Below, the table shows the density, band gap and volume per atom of 10 crystals that contain nickel, as we calculate them with HSE06 in VASP.

| crystal | structure | density (g/cm³) | band gap (eV) | volume per atom (Å³) |
|---|---|---|---|---|
| Ba3SrNi4O8 | Imm2 | 5.84 | 3.08 | 15.3 |
| BaNiO2 | Cmcm | 6.02 | 2.92 | 15.7 |
| Ca2NiN2 | I4/mmm | 3.58 | 2.47 | 15.5 |
| Cs2NiBrCl5 | I4mm | 3.38 | 1.74 | 31.8 |
| TiNiGe | half-Heusler | 6.76 | 0.86 | 14.7 |
| NiSi2 | fluorite | 4.90 | 0.00 | 13.0 |
| Ni3PtSi8 | Pm-3m | 6.01 | 0.00 | 13.7 |
| NiSiGe | half-Heusler | 6.24 | 0.00 | 14.1 |
| Ni3Sn | Cu3Au type | 9.79 | 0.00 | 12.5 |
| Ni2Si | antifluorite | 6.69 | 0.00 | 12.0 |

For the band gap, we find a mean of 0.00 eV among the 4 crystals that contain silicon and a mean of 1.84 eV among the others. Most crystals follow one pattern here: the larger the band gap, the larger the volume per atom. Ba3SrNi4O8 does not follow this trend. Its band gap is larger than that of Cs2NiBrCl5 (3.08 eV against 1.74 eV), but its volume per atom is smaller (15.3 Å³ against 31.8 Å³).